This table presents the band gaps of 11 crystals of space group R32 that contain oxygen. The values were computed with PBEsol using VASP 6.6.1. The mean atomic mass given in the table is derived from the composition rather than from the calculations.

| crystal | band gap (eV) | mean atomic mass (u) |
|---|---|---|
| KBe2BO3F2 | 6.164 | 17.1 |
| MgZrAl2O6 | 3.755 | 26.5 |
| ZnSiO3 | 3.178 | 28.3 |
| MgTiO3 | 2.760 | 24.0 |
| CrGaO3 | 1.661 | 33.9 |
| ZnSnO3 | 1.080 | 46.4 |
| Al2SnPbO6 | 0.000 | 47.6 |
| MgNbAl2O6 | 0.000 | 26.7 |
| MgSc2NbO6 | 0.000 | 30.3 |
| GaCu3O3 | 0.000 | 44.1 |
| LaTi2BiO6 | 0.000 | 54.0 |

A larger band gap is usually accompanied by a lower mean atomic mass in this table. Not every pair follows the trend. CrGaO3, whose band gap is larger than that of MgNbAl2O6 (1.661 eV versus 0.000 eV), has a mean atomic mass of 33.9 u, which is higher than the 26.7 u found for MgNbAl2O6. Similarly, whereas ZnSnO3 has a larger band gap than MgSc2NbO6 (1.080 eV and 0.000 eV respectively), the mean atomic mass of ZnSnO3 is higher than that of MgSc2NbO6, with values of 46.4 u and 30.3 u. Band gaps calculated with PBEsol are usually smaller than measured ones.